Calculated band gaps of crystals that contain oxygen

Below are 8 crystals that contain oxygen. Their band gaps were calculated with r2SCAN0. The program was VASP. The atomic positions and cells had already been relaxed with LDA. Note the difference between the columns. The mean atomic mass follows from the formula, not from the calculations.

| crystal | structure | mean atomic mass (u) | band gap (eV) |
|---|---|---|---|
| Mg2TiGeO6 | R3 | 27 | 6.277 |
| TaVO5 | Pm | 45 | 2.895 |
| SrHfO3 | cubic perovskite | 63 | 6.524 |
| Li2TaSbO6 | C2/m | 41 | 6.178 |
| SrTiO3 | cubic perovskite | 37 | 4.448 |
| SrZrO3 | cubic perovskite | 45 | 6.104 |
| SiO2 | I-42d | 20 | 8.899 |
| Ba2HfSi2O8 | P4bm | 49 | 7.002 |

- The mean atomic mass does not tell us much about the band gap here.
- In SrTiO3 4.448 eV, SrZrO3 6.104 eV, SrHfO3 6.524 eV, one element moves down its group. The band gap increases every time.
- The band gap ranges from 2.895 eV for TaVO5 to 8.899 eV for SiO2.